Calculated effective hole mass and effective electron mass for crystals of space group P3m1

For 9 crystals of space group P3m1, the table gives the effective hole mass and effective electron mass calculated with GLLB-SC in GPAW. Structures used here come from an earlier relaxation with PBEsol.

```
crystal   hole mass (mₑ)  electron mass (mₑ)
Al2GaSb3             0.1               0.070
Ga3AlAs4             0.2               0.098
Al2GaAs3             0.2               0.103
Al2GaP3              0.3               0.348
AlGa3P4              0.3               0.366
MgZnSeS              0.4               0.181
AlGa5N6              0.6               0.217
Si3GeC4              0.7               0.366
MgZn3O4              0.8               0.296
```

Effective electron mass falls at each step along Al2GaP3 0.348 mₑ, Al2GaAs3 0.103 mₑ, Al2GaSb3 0.070 mₑ, where one element moves down its group. As a rule, a larger effective hole mass goes with a larger effective electron mass in this table, though not in every case. Against the tendency, AlGa5N6 has a larger effective hole mass than AlGa3P4 (0.6 mₑ against 0.3 mₑ) and still an effective electron mass that is smaller, 0.217 mₑ against 0.366 mₑ.